# Crystals that contain tellurium: density and volume per atom

The following table collects calculated density and volume per atom for 9 crystals that contain tellurium. We obtain them with PBE+D3(BJ) in VASP. Unlike the other columns, the mean atomic mass comes from the formula alone, not from the calculations.

```
crystal  structure  density (g/cm³)  mean atomic mass (u)  volume per atom (Å³)
NbTe     CsCl type             9.52                 110.3                  19.2
MoTe2           P1             8.05                 117.0                  24.1
MoTe2       P2_1/m             8.02                 117.0                  24.2
MoTe2       Pmn2_1             8.00                 117.0                  24.3
NbTe2    CdI2 type             7.63                 116.0                  25.2
TiTe2         R-3m             6.43                 101.0                  26.1
SnTe        P4/mmm             7.30                 123.2                  28.0
InTe     rock salt             6.81                 121.2                  29.6
La3Te4       I-43d             7.09                 132.4                  31.0
```

The lowest density belongs to TiTe2 (6.43 g/cm³), the highest density to NbTe (9.52 g/cm³). When we move to crystals whose volume per atom is larger, the density mostly becomes lower. The tendency does not hold for La3Te4 and TiTe2. Although La3Te4 has a larger volume per atom (31.0 Å³ against 26.1 Å³), its density is higher than that of TiTe2 (7.09 g/cm³ against 6.43 g/cm³). Density divides the mean atomic mass by the volume per atom. For La3Te4 the mean mass is 132.4 u, compared with 101.0 u for TiTe2, and this difference more than makes up for its larger volume per atom, so La3Te4 is denser.